The table lists the maximum zone-centre phonon frequency without LO shift and lattice parameter a of 11 crystals of space group P3m1. All values were calculated with PET-OMat-S+D3(BJ) in UPET 0.3.1.

\begin{tabular}{lrr}
\hline
crystal & max. phonon at Γ, no LO shift (cm⁻¹) & a (Å) \\
\hline
Zn2CdTeSe2 & 216 & 4.21 \\
In8Te2Se3S3 & 253 & 4.06 \\
V2Sn2SeS7 & 387 & 3.50 \\
Mo4Te3Se4S & 423 & 3.34 \\
WMoSe2S2 & 441 & 3.21 \\
Al3Ga3AsP5 & 467 & 3.87 \\
Al4SeS3 & 483 & 3.60 \\
BaBeS2 & 575 & 3.93 \\
YScGaN3 & 617 & 3.24 \\
Sc2Ga3InN6 & 668 & 3.12 \\
SiGeN2 & 888 & 2.94 \\
\hline
\end{tabular}

By lattice parameter a, Zn2CdTeSe2 comes out on top with 4.21 Å and SiGeN2 at the bottom with 2.94 Å. Ordering the crystals by rising maximum zone-centre phonon frequency without LO shift puts them roughly in order of falling lattice parameter a. BaBeS2 and Mo4Te3Se4S run the other way. The maximum zone-centre phonon frequency without LO shift of BaBeS2, at 575 cm⁻¹, is higher than the 423 cm⁻¹ of Mo4Te3Se4S, yet the lattice parameter a of BaBeS2 is larger, at 3.93 Å against 3.34 Å. The mean lattice parameter a is 3.10 Å among the 3 crystals that contain nitrogen and 3.71 Å among the others.